Each row is one of 7 crystals that contain phosphorus. The columns give density and volume per atom. Every value was calculated with PBE+D3(BJ), using VASP.

<table>
<tr><th>crystal</th><th>density (g/cm³)</th><th>volume per atom (Å³)</th></tr>
<tr><td>TaP (I4_1md)</td><td>11.41</td><td>15.42</td></tr>
<tr><td>BiP (P4/nmm)</td><td>8.49</td><td>23.46</td></tr>
<tr><td>GaP (R-3m)</td><td>4.12</td><td>20.28</td></tr>
<tr><td>BaMgPF (P4/nmm)</td><td>4.02</td><td>21.87</td></tr>
<tr><td>BP (zinc blende)</td><td>3.04</td><td>11.43</td></tr>
<tr><td>AlP (P6_3mc)</td><td>2.60</td><td>18.53</td></tr>
<tr><td>Ca3AsP (Pm-3m)</td><td>2.57</td><td>29.19</td></tr>
</table>

No clear trend links the density to the volume per atom here. Mean atomic mass divided by volume per atom gives the density. The mass is in u and the volume in Å³. A factor of 1.6605 converts to g/cm³.